**Crystals of space group Cc: computed band gap, mean nearest-neighbour distance and effective electron mass**

Calculations with PBEsol, carried out in GPAW 26.7.0, give the band gap, mean nearest-neighbour distance and effective electron mass of the 12 crystals of space group Cc listed below.

```
crystal     band gap (eV)  mean nearest-neighbour distance (Å)  electron mass (mₑ)
HfSnO4              3.832                               1.9277                0.99
SiGeO4              4.383                               1.6502                0.53
Li2SnTe3            1.017                               2.7175                0.47
LiPSe2              0.533                               2.3802                0.40
AlInO3              2.319                               1.8335                0.38
AlAuSeS             1.124                               2.3343                0.36
HfSiGeN4            1.362                               1.8043                0.35
RbAlPBr             1.958                               2.6496                0.29
AlAgSeS             1.402                               2.3564                0.16
AlCuSeS             1.296                               2.3026                0.16
Ga2Se3              1.039                               2.4003                0.12
Zn3CdHgTe5          0.636                               2.6602                0.05
```

A tendency can be seen for the band gap to be smaller in crystals whose mean nearest-neighbour distance is larger. For RbAlPBr and AlAuSeS the tendency does not hold. With 2.6496 Å, the mean nearest-neighbour distance of RbAlPBr is larger than the 2.3343 Å of AlAuSeS, yet its band gap, 1.958 eV, is larger than 1.124 eV.

Replacing one element by the next one down its group, as in AlCuSeS 2.3026 Å, AlAgSeS 2.3564 Å, AlAuSeS 2.3343 Å, does not shift the mean nearest-neighbour distance in one direction all the way. Among these crystals, the largest mean nearest-neighbour distance belongs to Li2SnTe3 (2.7175 Å) and the smallest mean nearest-neighbour distance to SiGeO4 (1.6502 Å).

Compared with measurement, band gaps from PBEsol are usually too small.